# Maximum atomic spin moment and maximum gap near the Fermi level for bismuth-doped crystals

Using r2SCAN+D3(BJ) as implemented in VASP, the maximum atomic spin moment and maximum gap near the Fermi level were calculated for 7 bismuth-doped crystals. The results are shown below.

```
crystal  crystal structure                      defect  max. spin moment of an atom (μB)  max. gap near the Fermi level (eV)
W2Se3S                P3m1  Bi-doped, cell of 24 atoms                             0.224                                 0.3
HfS3                P2_1/m  Bi-doped, cell of 32 atoms                             0.267                                 0.3
HgS                 P3_221  Bi-doped, cell of 24 atoms                             0.322                                 0.4
GeSiC2               P-6m2  Bi-doped, cell of 36 atoms                             0.106                                 0.9
GeS2              P4_2/nmc  Bi-doped, cell of 24 atoms                             0.185                                 0.9
Mg3H4O5              P-3m1  Bi-doped, cell of 48 atoms                             0.329                                 1.8
SiS2                P2_1/c  Bi-doped, cell of 36 atoms                             0.214                                 2.3
```

If we sort the crystals by maximum atomic spin moment, the maximum gap near the Fermi level goes up and down without a clear pattern.